## Crystals of space group Cmcm: band gap, longitudinal speed of sound, Young's modulus and Fermi velocity

For 7 crystals of space group Cmcm I calculated band gap, longitudinal speed of sound, Young's modulus and Fermi velocity with r2SCAN. The runs were done in VASP, and the results are in the table.

<table>
<tr><th>crystal</th><th>band gap (eV)</th><th>longitudinal speed of sound (km/s)</th><th>Young's modulus (GPa)</th><th>mean Fermi velocity (×10⁵ m/s)</th></tr>
<tr><td>ThRh</td><td>0.00</td><td>3.551</td><td>64</td><td>6.1</td></tr>
<tr><td>ThIr</td><td>0.00</td><td>3.380</td><td>65</td><td>6.5</td></tr>
<tr><td>ThAl</td><td>0.00</td><td>3.976</td><td>102</td><td>3.7</td></tr>
<tr><td>ZrSi</td><td>0.00</td><td>7.030</td><td>238</td><td>5.1</td></tr>
<tr><td>TiSi</td><td>0.00</td><td>8.146</td><td>241</td><td>3.4</td></tr>
<tr><td>HfSi</td><td>0.00</td><td>5.396</td><td>250</td><td>5.5</td></tr>
<tr><td>NbSi</td><td>0.00</td><td>7.180</td><td>270</td><td>5.5</td></tr>
</table>

Of all entries, TiSi has the highest longitudinal speed of sound, at 8.146 km/s. ThIr has the lowest, at 3.380 km/s. Longitudinal speed of sound tends to follow Young's modulus: the entries with a higher Young's modulus mostly show a higher longitudinal speed of sound. ThIr goes against this: its Young's modulus is higher than that of ThRh (65 GPa against 64 GPa), yet its longitudinal speed of sound is lower (3.380 km/s against 3.551 km/s). 4 of the crystals contain silicon. Their mean longitudinal speed of sound is 6.938 km/s, compared with 3.636 km/s for the rest.